### Crystals of space group Pmmn, with calculated band gap and lattice parameter a

The table listed the band gap and lattice parameter a of 9 crystals of space group Pmmn, calculated with r2SCAN+D3(BJ) in the unnamed code.

```
crystal  band gap (eV)   a (Å)
Nb2S5            0.871  4.5543
LaTe2            0.000  4.5353
Cu3Sn            0.000  4.2572
Nb2O5            2.724  3.8154
ZrHfO4           4.788  3.5807
V2O5             2.111  3.5344
VClO             0.188  3.3203
TiClO            0.000  3.2461
CuTe             0.000  3.2351
```

Nb2S5 showed the largest lattice parameter a in the table (4.5543 Å), while the smallest lattice parameter a, 3.2351 Å, was found for CuTe. Between the lattice parameter a and the band gap, the table revealed no consistent tendency. Although the lattice parameter a of ZrHfO4 (3.5807 Å) was close to that of V2O5 (3.5344 Å), the band gap differed markedly between them, 4.788 eV against 2.111 eV.